# Results for crystals of three elements: formation energy and Fermi velocity

For 8 crystals of three elements, the formation energy and Fermi velocity were calculated with LDA, using SIESTA 5.4.2, and are collected in the table below.

| crystal | formation energy (eV/atom) | mean Fermi velocity (×10⁵ m/s) |
|---|---|---|
| CoNiPd2 (P3m1) | 0.0901 | 2.8 |
| TaNbGe2 (R-3m) | −0.0480 | 4.7 |
| Al2CuIr (P4/mmm) | −0.6090 | 7.4 |
| LiGa2Rh (Heusler) | −0.5884 | 8.4 |
| AlNiRu2 (F-43m) | −0.0719 | 1.6 |
| CaCuS2 (P4/mmm) | −1.1854 | 6.0 |
| HfBe2Co (Heusler) | −0.2150 | 4.5 |
| Al2CoAg (P4/mmm) | −0.3956 | 4.2 |

On the whole, the Fermi velocity and the formation energy move in opposite directions: where the Fermi velocity is higher, the formation energy is mostly lower. The trend does not hold for TaNbGe2 and Al2CoAg. Although TaNbGe2 has the higher Fermi velocity, 4.7 ×10⁵ m/s compared with 4.2 ×10⁵ m/s, its formation energy of −0.0480 eV/atom is higher than that of Al2CoAg, −0.3956 eV/atom. Of the crystals in the table, LiGa2Rh has the highest Fermi velocity (8.4 ×10⁵ m/s) and AlNiRu2 has the lowest Fermi velocity (1.6 ×10⁵ m/s).